Results for crystals that contain molybdenum: elastic constant C11, elastic constant C12, volume per atom and elastic constant C33

Calculations with SevenNet-l3i5, run in SevenNet 0.13.0, provide the elastic constant C11, elastic constant C12, volume per atom and elastic constant C33 of the 9 crystals that contain molybdenum below.

```json
[
  {"crystal": "KAgMo2C2 (P-6m2)", "C11 (GPa)": 160, "C12 (GPa)": 88, "volume per atom (Å³)": 16.20, "C33 (GPa)": 167.77},
  {"crystal": "TiMo2SiC4 (P3m1)", "C11 (GPa)": 254, "C12 (GPa)": 155, "volume per atom (Å³)": 12.39, "C33 (GPa)": 270.06},
  {"crystal": "Ti3Al2Mo3C4 (P-3m1)", "C11 (GPa)": 280, "C12 (GPa)": 114, "volume per atom (Å³)": 12.77, "C33 (GPa)": 301.54},
  {"crystal": "Zr3Mo3Si2C4 (P-3m1)", "C11 (GPa)": 309, "C12 (GPa)": 145, "volume per atom (Å³)": 13.47, "C33 (GPa)": 266.57},
  {"crystal": "TiMoC (P3m1)", "C11 (GPa)": 310, "C12 (GPa)": 108, "volume per atom (Å³)": 12.69, "C33 (GPa)": 352.28},
  {"crystal": "NiMo (P4/mmm)", "C11 (GPa)": 345, "C12 (GPa)": 279, "volume per atom (Å³)": 13.17, "C33 (GPa)": 337.52},
  {"crystal": "Zr3AlMo2N6 (P3m1)", "C11 (GPa)": 359, "C12 (GPa)": 184, "volume per atom (Å³)": 11.16, "C33 (GPa)": 503.31},
  {"crystal": "CrMoC (P3m1)", "C11 (GPa)": 386, "C12 (GPa)": 212, "volume per atom (Å³)": 11.42, "C33 (GPa)": 380.43},
  {"crystal": "Ta2MoN3 (P-6m2)", "C11 (GPa)": 523, "C12 (GPa)": 297, "volume per atom (Å³)": 10.68, "C33 (GPa)": 763.71}
]
```

- KAgMo2C2 shows the largest volume per atom in the table, at 16.20 Å³, while Ta2MoN3 shows the smallest volume per atom, at 10.68 Å³.
- The volume per atom and the elastic constant C33 mostly run in opposite directions: a larger volume per atom usually comes with a lower elastic constant C33.
- Compared with TiMo2SiC4, NiMo has a larger volume per atom (13.17 Å³ against 12.39 Å³) and still an elastic constant C33 that is higher (337.52 GPa against 270.06 GPa).